# Results: ionisation energy and electron affinity for films with (010) faces

Below are the ionisation energy and electron affinity for 12 films with (010) faces. All values are my own calculations, done with vdW-DF-C09 in SIESTA. The structures were relaxed beforehand with PBEsol, not with the method used here.

| crystal | crystal structure | film | ionisation energy (eV) | electron affinity (eV) |
|---|---|---|---|---|
| Bi4PClO4(010) | C2/m | 7.7 Å | 4.47 | 3.5 |
| Si5C3(010) | Cm | 6.4 Å | 4.74 | 4.7 |
| AlInCu2O4(010) | C2/m | 7.6 Å | 4.80 | 4.5 |
| GaIn2As3(010) | Cc | 12.6 Å | 4.91 | 4.2 |
| Li4TaAlO6(010) | Amm2 | 10.3 Å | 5.19 | 2.0 |
| AlB3PN3(010) | Cm | 5.6 Å | 5.38 | 3.7 |
| Ta2O5(010) | Pmmn | 13.0 Å | 5.42 | 4.6 |
| KCSN(010) | Pbcm | 16.4 Å | 5.76 | 1.7 |
| Li3Al2GaO6(010) | C2/m | 8.5 Å | 6.13 | 2.7 |
| LiHC2O2(010) | P-1 | 4.7 Å | 6.13 | 3.3 |
| TaNbO5(010) | Cm | 3.8 Å | 6.55 | 3.9 |
| V2CdO6(010) | C2/m | 7.1 Å | 7.02 | 4.7 |

In this set, knowing the electron affinity of a crystal tells me little about its ionisation energy. V2CdO6(010) has the highest ionisation energy in the table, 7.02 eV, and Bi4PClO4(010) has the lowest ionisation energy, 4.47 eV.